**Density and volume per atom of crystals that contain cobalt**

Calculations with EAM in LAMMPS give the density and volume per atom of 11 crystals that contain cobalt, collected in the table below. Mean atomic mass comes straight from the formula rather than from the calculations.

| crystal | structure | density (g/cm³) | mean atomic mass (u) | volume per atom (Å³) |
|---|---|---|---|---|
| Ta2Co | I4/mcm | 14.807 | 140.28 | 15.7 |
| CoNi2Pt | R-3m | 12.978 | 92.85 | 11.9 |
| Ti2TaCo8W | P3m1 | 9.936 | 77.67 | 13.0 |
| Co2Cu3Ag | Pm | 9.050 | 69.40 | 12.7 |
| Fe2Co2NiPd | P4/mmm | 9.178 | 65.78 | 11.9 |
| Fe4Co3Ni3Pd2 | P321 | 9.131 | 65.76 | 12.0 |
| Fe8Co4Ni3Pd | Pmm2 | 8.586 | 60.31 | 11.7 |
| FeCo9 | P-6m2 | 8.727 | 58.62 | 11.2 |
| FeCo3 | Cmmm | 8.613 | 58.16 | 11.2 |
| Fe3Co2 | R-3m | 8.284 | 57.08 | 11.4 |
| Al2CoNi | I4/mmm | 6.184 | 42.90 | 11.5 |

Split the table in two. The 6 crystals that contain iron average 11.6 Å³ in volume per atom, the remainder 13.0 Å³. By and large, the larger the volume per atom, the higher the mean atomic mass. Al2CoNi and FeCo9 go against this tendency. Al2CoNi has the larger volume per atom (11.5 Å³ against 11.2 Å³), yet its mean atomic mass is lower than that of FeCo9: 42.90 u compared with 58.62 u.